## Progress table: transverse speed of sound, longitudinal speed of sound and elastic constant C33 of crystals of space group R-3m

I have now computed transverse speed of sound, longitudinal speed of sound and elastic constant C33 for 10 crystals of space group R-3m with PET-OMAD-S, running UPET 0.3.1, and the results are collected in the following table.

```
crystal	transverse speed of sound (km/s)	longitudinal speed of sound (km/s)	C33 (GPa)
TiMoN2	4.0	7.8	381
LiRhO2	2.8	5.4	142
Ge4TeS3	2.6	4.7	90
RuWN2	2.5	5.8	471
MgHfAs2	2.4	4.3	121
MgCu3	2.1	4.6	207
ZnPbSe2	1.6	3.4	104
K3Cu3Sb2	1.6	2.9	41
KLaTe2	1.5	2.9	36
Bi4Se3	1.4	2.7	47
```

On the whole, a higher elastic constant C33 is mostly found in the crystals whose longitudinal speed of sound is higher. The trend does not hold for Ge4TeS3 and MgHfAs2. Although the longitudinal speed of sound of Ge4TeS3 is higher (4.7 km/s compared with 4.3 km/s), its elastic constant C33 of 90 GPa is lower than the 121 GPa of MgHfAs2. Among these results, KLaTe2 has the lowest elastic constant C33 (36 GPa) and RuWN2 the highest elastic constant C33 (471 GPa).